For 14 crystals that contain caesium, the band gap, bulk modulus and shear modulus were calculated with PBEsol using VASP 6.6.1. The results are collected in the following table.

| crystal | structure | band gap (eV) | bulk modulus (GPa) | shear modulus (GPa) |
|---|---|---|---|---|
| Cs3Ba | Fm-3m | 0.000 | 3.18 | 1.43 |
| CsKAg4IBrCl4 | Pm | 2.091 | 10.26 | 3.48 |
| CsRb3H4 | Pm-3m | 2.242 | 11.87 | 8.55 |
| CsRbSnCl6 | F-43m | 2.535 | 11.99 | 6.61 |
| Cs2Te | P6_3/mmc | 1.737 | 13.60 | 6.50 |
| Cs2Te3 | Cmc2_1 | 0.511 | 14.97 | 8.79 |
| CsF | zinc blende | 4.736 | 17.35 | 2.18 |
| Cs2HgS | Heusler | 1.690 | 18.06 | 8.48 |
| CsRb3F4 | Pm-3m | 5.156 | 28.26 | 13.33 |
| CsSn2AsBr2 | P-6m2 | 0.000 | 30.68 | 12.63 |
| CsCd4P3 | P4/mmm | 0.433 | 33.52 | 17.93 |
| CsNa3F4 | Pm-3m | 3.571 | 34.56 | 17.24 |
| CsK2La3S6 | C2/m | 2.488 | 40.34 | 22.20 |
| CsZn4AsN2 | P4/mmm | 0.000 | 57.81 | 25.71 |

With a band gap of 2.535 eV, CsRbSnCl6 is close to CsK2La3S6 (2.488 eV). Their shear moduli, however, are clearly different: 6.61 GPa for CsRbSnCl6 and 22.20 GPa for CsK2La3S6. In this table, the shear modulus shows no clear dependence on the band gap. Dividing the table into the 3 crystals that contain fluorine and the remainder gives mean band gaps of 4.488 eV and 1.248 eV, respectively.

Calculations of this kind do not establish whether all of these crystals can be synthesised, and some of them exist only on paper.